**A table of net spin moment per atom, degree of spin polarisation near the Fermi level and mean nearest-neighbour distance for crystals that contain nickel**

Every value in the table below is a calculated one: GPAW was used with PBEsol to obtain the net spin moment per atom, degree of spin polarisation near the Fermi level and mean nearest-neighbour distance of 8 crystals that contain nickel.

| crystal | structure | net moment per atom (μB) | degree of spin polarisation (%) | mean nearest-neighbour distance (Å) |
|---|---|---|---|---|
| TiCoNiIr | Pmmm | 0.200 | 1.52 | 2.5821 |
| NiHgF3 | cubic perovskite | 0.408 | 11.39 | 2.1686 |
| ZrTl2NiTe4 | I-42m | 0.149 | 16.78 | 2.7401 |
| CoNiB | Fmmm | 0.187 | 17.33 | 2.1014 |
| In2Co2NiAu | P3m1 | 0.283 | 42.61 | 2.6152 |
| Fe2NiPt5 | I4/mmm | 1.110 | 51.85 | 2.6896 |
| FeCo4Ni | P3m1 | 1.562 | 53.58 | 2.4415 |
| CoNiCu3Pt | P4mm | 0.357 | 58.32 | 2.4956 |

In this table the mean nearest-neighbour distance and the net spin moment per atom show no clear relation to each other. ZrTl2NiTe4 stands out with the largest mean nearest-neighbour distance in the table (2.7401 Å), while the smallest mean nearest-neighbour distance belongs to CoNiB (2.1014 Å).

Not every crystal in this list is necessarily one that can be made. Calculations of this kind cannot settle that question, and some of the crystals exist only on paper.